Computed densities of states near the Fermi level of crystals of space group P4mm

Listed here are 6 crystals of space group P4mm together with their densities of states near the Fermi level. The calculations used SCAN as implemented in GPAW. The structures used here had earlier been relaxed with PBE. Mean atomic masses come straight from the formulas, not from the calculations.

| crystal | DOS within 0.2 eV of the Fermi level (states/eV per atom) | mean atomic mass (u) |
|---|---|---|
| Al3FeNi3Ag | 0.56 | 52.6 |
| Al3GaFeNi3 | 0.54 | 47.8 |
| LiZnFe2As2 | 0.46 | 55.6 |
| ZnAl3FeNi3 | 0.45 | 47.3 |
| Al3FeNi3Cu | 0.45 | 47.1 |
| NaSr2CBr | 0.22 | 58.0 |

At the top of the range in density of states near the Fermi level stands Al3FeNi3Ag with 0.56 states/eV per atom. At the bottom stands NaSr2CBr with 0.22 states/eV per atom. The mean atomic mass and the density of states near the Fermi level of these crystals vary independently, as far as the table shows. Whether each of these crystals can be made is not settled by such calculations, and some of them exist only on paper.